Crystals that contain gold: densities of states near the Fermi level

For 12 crystals that contain gold we tabulate the densities of states near the Fermi level. These are computed results, obtained with PBE using GPAW. The crystal structures had been relaxed beforehand with a different method, PBEsol. The column of mean atomic masses needs no calculation, since it comes straight from the formula.

```json
[
  {"crystal": "InAuS2", "structure": "P3m1", "DOS within 0.2 eV of the Fermi level (states/eV per atom)": 0.183, "mean atomic mass (u)": 94},
  {"crystal": "InAuSe2", "structure": "P3m1", "DOS within 0.2 eV of the Fermi level (states/eV per atom)": 0.191, "mean atomic mass (u)": 117},
  {"crystal": "ZnAu", "structure": "CsCl type", "DOS within 0.2 eV of the Fermi level (states/eV per atom)": 0.224, "mean atomic mass (u)": 131},
  {"crystal": "InAu2", "structure": "P6_3/mmc", "DOS within 0.2 eV of the Fermi level (states/eV per atom)": 0.238, "mean atomic mass (u)": 170},
  {"crystal": "AlAuSe2", "structure": "P3m1", "DOS within 0.2 eV of the Fermi level (states/eV per atom)": 0.250, "mean atomic mass (u)": 95},
  {"crystal": "AlGaAu", "structure": "R-3m", "DOS within 0.2 eV of the Fermi level (states/eV per atom)": 0.279, "mean atomic mass (u)": 98},
  {"crystal": "Ag3Au3Bi2", "structure": "Pmm2", "DOS within 0.2 eV of the Fermi level (states/eV per atom)": 0.348, "mean atomic mass (u)": 167},
  {"crystal": "InAu", "structure": "Cm", "DOS within 0.2 eV of the Fermi level (states/eV per atom)": 0.366, "mean atomic mass (u)": 156},
  {"crystal": "CuAuP", "structure": "P4/nmm", "DOS within 0.2 eV of the Fermi level (states/eV per atom)": 0.372, "mean atomic mass (u)": 97},
  {"crystal": "In3AuSn", "structure": "Cm", "DOS within 0.2 eV of the Fermi level (states/eV per atom)": 0.402, "mean atomic mass (u)": 132},
  {"crystal": "In2AuSb3", "structure": "Imm2", "DOS within 0.2 eV of the Fermi level (states/eV per atom)": 0.433, "mean atomic mass (u)": 132},
  {"crystal": "Ni4CuAuSn2", "structure": "Amm2", "DOS within 0.2 eV of the Fermi level (states/eV per atom)": 0.582, "mean atomic mass (u)": 92}
]
```

The density of states near the Fermi level and the mean atomic mass show no obvious connection across these crystals.